### Computed maximum gap near the Fermi level and maximum atomic spin moment of point defects in crystals that contain oxygen

Calculations with PBEsol in CP2K supplied the maximum gap near the Fermi level and maximum atomic spin moment shown for the 15 point defects in crystals that contain oxygen in this table. The geometries are taken from an earlier relaxation carried out with r2SCAN.

| crystal | crystal structure | defect | max. gap near the Fermi level (eV) | max. spin moment of an atom (μB) |
|---|---|---|---|---|
| MgCr2O4 | spinel | 12.5% Mn | 0.2 | 3.9 |
| InGaZnO4 | R3m | Mn-doped, cell of 49 atoms | 1.2 | 3.9 |
| CrPb2O5 | C2/m | H interstitial, cell of 33 atoms | 1.3 | 0.9 |
| PbTiO3 | P4mm | Ir-doped, cell of 40 atoms | 1.3 | 0.7 |
| Al2GaInO6 | Cm | F interstitial, cell of 31 atoms | 1.4 | 0.6 |
| BiVO4 | I4_1/a | close pair of Cl dopants, cell of 24 atoms | 1.8 | 1.8 |
| BaO2 | I4/mmm | far pair of B dopants, cell of 24 atoms | 1.8 | 0.5 |
| ZrO2 | rutile | N-doped, cell of 24 atoms | 2.4 | 0.9 |
| SrHfO3 | Cmcm | 4.17% N | 2.8 | 0.8 |
| Y2TaNbO8 | C2 | Nb-on-Y antisite (site 1 of 2), cell of 24 atoms | 2.8 | 1.8 |
| CO2 | P4_12_12 | Li interstitial, cell of 25 atoms | 2.8 | 0.4 |
| Sr3GeO5 | P-43m | Al-doped, cell of 36 atoms | 2.8 | 0.2 |
| SiO2 | P3_221 | 11.1% Sb | 3.2 | 0.5 |
| SiGeO4 | Cm | 25% B | 4.1 | 0.4 |
| HfSiO4 | I4_1/amd | Zn-doped, cell of 48 atoms | 5.0 | 0.4 |

- There is a broad tendency for the maximum atomic spin moment to move opposite to the maximum gap near the Fermi level, so that a larger maximum gap near the Fermi level mostly comes with a smaller maximum atomic spin moment.
- Compare the Nb-on-Y antisite in Y2TaNbO8 with the F interstitial in Al2GaInO6. The former has the larger maximum gap near the Fermi level, 2.8 eV against 1.4 eV, but its maximum atomic spin moment is larger, 1.8 μB against 0.6 μB.
- Taking only the 3 crystals that contain silicon, the maximum gap near the Fermi level averages 4.1 eV, whereas the others average 1.9 eV.